### Band gap and effective electron mass for a set of crystals of space group R-3m

For 10 crystals of space group R-3m, the table gives the band gap and effective electron mass as calculated with PBE. The calculations were run in Quantum ESPRESSO 7.5.

| crystal | band gap (eV) | electron mass (mₑ) |
|---|---|---|
| La4Hf3TiO14 | 3.3 | 2.377 |
| Ti3Si3N8 | 1.1 | 0.639 |
| CuScO2 | 2.2 | 0.717 |
| LiGaF4 | 4.4 | 0.594 |
| CsKF2 | 5.6 | 0.466 |
| Sr2Pt3O8 | 0.6 | 2.079 |
| KAsO2 | 0.5 | 0.371 |
| Mg6HgS7 | 0.9 | 0.480 |
| Ga3AlN4 | 1.1 | 0.259 |
| Sr2SeO | 2.0 | 0.458 |

The smallest effective electron mass belongs to Ga3AlN4, at 0.259 mₑ. The largest belongs to La4Hf3TiO14, at 2.377 mₑ. The effective electron mass does not follow the band gap in any obvious pattern here. The 5 crystals that contain oxygen have a mean effective electron mass of 1.200 mₑ, the others one of 0.488 mₑ.